### Calculated elastic constant C44, elastic constant C33, elastic constant C13 and mean nearest-neighbour distance for a set of crystals of two elements

I calculated the elastic constant C44, elastic constant C33, elastic constant C13 and mean nearest-neighbour distance of 20 crystals of two elements with r2SCAN in VASP 6.6.1. The results are in the table.

```
crystal           C44 (GPa)  C33 (GPa)  C13 (GPa)  mean nearest-neighbour distance (Å)
GeO2 (P3_221)            32      113.6       28.7                                 1.75
MoB3 (R-3m)             253      431.0      161.6                                 1.87
MgH2 (rutile)            41      144.5       29.8                                 1.93
PdO (P4_2/mmc)           27      353.9      163.3                                 2.03
HfO2 (P4_2/mnm)         113      507.5      160.3                                 2.08
WN (WC type)            137      759.4      300.0                                 2.19
TaN (WC type)           248      860.2      152.2                                 2.23
Si7Ge (I-42m)            81      164.2       60.0                                 2.36
Si3Ge (P3m1)             52      216.8       31.2                                 2.37
VS (I4_1md)             108      294.1       97.0                                 2.37
Si3Sn (P3m1)             41      185.2       29.0                                 2.42
MoP (WC type)           174      514.7      152.6                                 2.45
HgSe (P3_121)            15       39.2       10.9                                 2.52
HgSe (P3_221)            15       39.2       10.9                                 2.52
TaP (WC type)           203      448.4      159.3                                 2.53
RuGe2 (I4/mcm)           76      295.2      104.0                                 2.55
MgSe (R3m)               16       81.4       34.0                                 2.57
NiPt (P4/mmm)           136      296.5      186.9                                 2.58
PtAs (NiAs type)          9      296.8      123.7                                 2.62
ThPb2 (P4/nmm)            3      103.6       33.1                                 3.24
```

The elastic constant C44 ranges from 3 GPa for ThPb2 to 253 GPa for MoB3. On the whole, the elastic constant C44 is higher where the elastic constant C33 is higher. Not every pair follows the tendency. PtAs has a higher elastic constant C33 than MgH2 (296.8 GPa against 144.5 GPa), yet its elastic constant C44 of 9 GPa is lower than the 41 GPa of MgH2. NiPt and PtAs have nearly the same elastic constant C33 (296.5 GPa and 296.8 GPa) but clearly different elastic constants C44 (136 GPa and 9 GPa). The 3 crystals that contain selenium have a mean elastic constant C44 of 15 GPa. For the others the mean is 102 GPa.